### Crystals of four elements: net spin moments per atom

The net spin moments per atom below are computed values. We got them with PBEsol in SIESTA 5.4.2, for 12 crystals of four elements. The geometries here were relaxed with r2SCAN first. These calculations used them as they were. Everything is calculated except the mean atomic mass. That one you read off the formula.

| crystal | mean atomic mass (u) | net moment per atom (μB) |
|---|---|---|
| Sc2MnFeO6 (R-3) | 29.7 | 0.700 |
| KNaMnCl6 (P312) | 36.6 | 0.333 |
| Ba4TiRuO8 (Cmmm) | 59.0 | 0.143 |
| Mn4AsC2Cl (P-6m2) | 44.3 | 1.190 |
| Sr4TiRuO8 (Cmmm) | 44.8 | 0.143 |
| Mn3Cd2Re3Ge4 (Cmmm) | 103.2 | 0.749 |
| SrSc2FeO6 (R-3) | 32.9 | 0.200 |
| CaSc2FeO6 (R-3) | 28.2 | 0.200 |
| Ti3CrCN3 (Cm) | 31.2 | 0.206 |
| Ba2FeMoO6 (Fm-3m) | 52.2 | 0.400 |
| Ti2FeNiO6 (R3) | 30.6 | 0.600 |
| Ca4TiRuO8 (Cmmm) | 31.2 | 0.143 |

What about the net spin moment per atom and the mean atomic mass? In this table I don't see a clear link between them. Average the net spin moment per atom over the 4 crystals that contain manganese. You get 0.743 μB. Over the rest, 0.254 μB.